Mean nearest-neighbour distance, density of states near the Fermi level, surface energy and work function of films that contain tungsten

So what we're looking at is mean nearest-neighbour distance, density of states near the Fermi level, surface energy and work function for 16 films that contain tungsten, all calculated with r2SCAN in the unnamed code.

| crystal | crystal structure | film | mean nearest-neighbour distance (Å) | DOS within 0.2 eV of the Fermi level (states/eV per atom) | surface energy (J/m²) | work function (eV) |
|---|---|---|---|---|---|---|
| Nb5W2(100) | I4/mmm | 8.0 Å | 2.7045 | 0.918 | 2.96 | 3.749 |
| TiW(010) | Cmmm | 11.3 Å | 2.6879 | 1.303 | 2.60 | 4.570 |
| Pt3W(100) | I4/mmm | 5.9 Å | 2.6831 | 0.928 | 2.62 | 5.331 |
| Ir3W(10-11) | P6_3/mmc | 12.9 Å | 2.6456 | 0.746 | 3.46 | 4.881 |
| Ta2NbW5(100) | I4/mmm | 4.5 Å | 2.6383 | 1.179 | 3.18 | 4.666 |
| WSiGe(100) | I4mm | 9.8 Å | 2.5914 | 0.546 | 2.46 | 4.885 |
| W2MoSi6(100) | C2/m | 7.8 Å | 2.5208 | 0.479 | 2.56 | 4.578 |
| WP2(010) | Cmc2_1 | 5.6 Å | 2.3023 | 0.664 | 1.48 | 5.050 |
| WN(11-20) | WC type | 8.6 Å | 2.1273 | 0.454 | 1.81 | 4.515 |
| TaWC(11-20) | P3m1 | 7.7 Å | 2.0964 | 0.664 | 3.65 | 3.917 |
| TiW2CN2(11-20) | P-6m2 | 7.2 Å | 2.0790 | 0.521 | 3.49 | 4.463 |
| VWN2(100) | Imm2 | 8.4 Å | 2.0500 | 0.368 | 2.77 | 4.583 |
| WC(11-20) | wurtzite | 9.4 Å | 1.9845 | 0.431 | 2.16 | 4.542 |
| WMoN2(11-20) | P3m1 | 8.8 Å | 1.9838 | 0.522 | 1.29 | 4.120 |
| NbWO4(100) | Cmmm | 10.5 Å | 1.9584 | 0.454 | 1.72 | 4.627 |
| WO2(100) | rutile | 5.0 Å | 1.9374 | 0.487 | 2.04 | 6.258 |

For mean nearest-neighbour distance, the two ends are Nb5W2(100) at 2.7045 Å and WO2(100) at 1.9374 Å. So mean nearest-neighbour distance and density of states near the Fermi level tend to rise together, and a larger mean nearest-neighbour distance generally means a higher density of states near the Fermi level. Against the trend, WN(11-20) has a larger mean nearest-neighbour distance than WMoN2(11-20), 2.1273 Å against 1.9838 Å, and a density of states near the Fermi level that is lower, 0.454 states/eV per atom against 0.522 states/eV per atom.